Calculations with PBEsol in VASP supply the defect formation energy and density of states near the Fermi level of the 9 point defects in crystals that contain copper shown below.

```
crystal,crystal structure,defect,defect formation energy (eV),DOS within 0.4 eV of the Fermi level (states/eV per atom)
Al2CuPt,P4/mmm,"Pt-on-Cu antisite, cell of 32 atoms",-1.4,0.263
ZnCu,R-3m,"Cu-on-Zn antisite, cell of 32 atoms",-0.1,0.278
ZnCu7,P2/m,"Cu vacancy (site 4 of 5), cell of 31 atoms",1.1,0.308
MgCu4Sn,F-43m,"Mg vacancy, cell of 23 atoms",1.8,0.332
Cu4Pt,Immm,"Pt vacancy, cell of 34 atoms",1.2,0.364
Al5Cu,P-3m1,"Cu vacancy, cell of 47 atoms",0.6,0.373
SrCuO2,Cmcm,"Li interstitial, cell of 33 atoms",-0.9,0.199
ZrCu4Ag,F-43m,"Zr-on-Cu antisite, cell of 24 atoms",1.7,0.477
Cu8Sb3As,P4mm,"As-on-Sb antisite (site 3 of 3), cell of 24 atoms",0.0,0.315
```

A tendency is apparent: the defect formation energy is mostly higher in those crystals where the density of states near the Fermi level is higher. The tendency does not hold for the Cu vacancy in Al5Cu and the Mg vacancy in MgCu4Sn. With a density of states near the Fermi level of 0.373 states/eV per atom, the Cu vacancy in Al5Cu lies above the Mg vacancy in MgCu4Sn at 0.332 states/eV per atom, yet the defect formation energy of the Cu vacancy in Al5Cu is lower, with 0.6 eV against 1.8 eV.

Only neutral defects are treated, and the pure elements serve as the reservoirs with which atoms are exchanged.